### Results for crystals that contain copper, elastic constant C13, c-axis Drude plasma energy and elastic constant C11

For 12 crystals that contain copper I computed the elastic constant C13, c-axis Drude plasma energy and elastic constant C11 with PBEsol in the unnamed plane-wave code, and the results are collected in the table below.

<table>
<tr><th>crystal</th><th>C13 (GPa)</th><th>c-axis Drude plasma energy (eV)</th><th>C11 (GPa)</th></tr>
<tr><td>TiCuRu2 (P4/mmm)</td><td>225.59</td><td>5.19</td><td>378.58</td></tr>
<tr><td>Cu2AgRu (I-4m2)</td><td>159.61</td><td>2.89</td><td>194.69</td></tr>
<tr><td>NiCuRu2 (P3m1)</td><td>150.01</td><td>4.99</td><td>425.78</td></tr>
<tr><td>AlCuIrRu (P3m1)</td><td>139.77</td><td>4.83</td><td>393.40</td></tr>
<tr><td>V3Cu2 (I4/mmm)</td><td>134.79</td><td>3.08</td><td>267.49</td></tr>
<tr><td>TaAlCuAg (P4mm)</td><td>125.38</td><td>3.91</td><td>266.88</td></tr>
<tr><td>Zn2CuAg (P4/mmm)</td><td>120.28</td><td>8.62</td><td>140.33</td></tr>
<tr><td>ZrAlCuAg (P4mm)</td><td>114.49</td><td>5.10</td><td>144.78</td></tr>
<tr><td>AlCuAg2 (I-4m2)</td><td>107.22</td><td>6.83</td><td>134.47</td></tr>
<tr><td>CuAgSi (P6_3/mmc)</td><td>100.46</td><td>7.11</td><td>190.44</td></tr>
<tr><td>Al2CuPt (P3m1)</td><td>100.04</td><td>7.12</td><td>182.75</td></tr>
<tr><td>In2CuAg (P3m1)</td><td>62.72</td><td>7.79</td><td>74.55</td></tr>
</table>

Crystals with a higher elastic constant C13 tend to have a higher elastic constant C11 as well, though the trend is not strict. The trend breaks for Zn2CuAg relative to CuAgSi, where a higher elastic constant C13 (120.28 GPa rather than 100.46 GPa) comes with an elastic constant C11 that is lower, namely 140.33 GPa rather than 190.44 GPa. TiCuRu2 versus NiCuRu2 breaks the pattern too. Although TiCuRu2 is the one with the higher elastic constant C13 (225.59 GPa, where NiCuRu2 has 150.01 GPa), its elastic constant C11 is lower, with 378.58 GPa for TiCuRu2 compared with 425.78 GPa for NiCuRu2.